Lattice parameter a and formation energy of crystals of space group P3m1 that contain carbon

Below, the lattice parameter a and formation energy of 13 crystals of space group P3m1 that contain carbon are shown. These values were obtained from WC calculations in SIESTA.

```
crystal,a (Å),formation energy (eV/atom)
TiNbCN,2.9734,-0.9738
Si5Ge2C3,3.0773,0.1206
HfTiCN,3.0842,-1.3891
SiC,3.0950,-0.2586
MoSi2C3,3.1012,0.1125
Hf3Ti3C4,3.1754,-0.7905
TiSiC2,3.2527,-0.1411
HfSiC2,3.3687,-0.1013
ZrSiC2,3.3806,-0.0457
Ge2Sn5C3,3.5683,0.6782
Si7C,3.6552,0.2365
Ge2Pb5C3,3.7215,1.1237
Si2Ge2SnC,3.8010,0.3701
```

In most cases, a larger lattice parameter a goes with a higher formation energy. Exceptions may occur. One exception is Hf3Ti3C4 compared with Si5Ge2C3: Hf3Ti3C4 has the larger lattice parameter a of the two (3.1754 Å against 3.0773 Å), yet its formation energy is lower (-0.7905 eV/atom against 0.1206 eV/atom). A further exception is given by TiSiC2 and MoSi2C3. The lattice parameter a of TiSiC2 is larger, 3.2527 Å compared with 3.1012 Å. Its formation energy, however, is lower: -0.1411 eV/atom for TiSiC2, 0.1125 eV/atom for MoSi2C3. Nearly equal lattice parameter a does not mean equal formation energy here. HfTiCN has 3.0842 Å and -1.3891 eV/atom. MoSi2C3 has 3.1012 Å and 0.1125 eV/atom. The calculations leave open whether all of these crystals can be made. Some are known only on paper.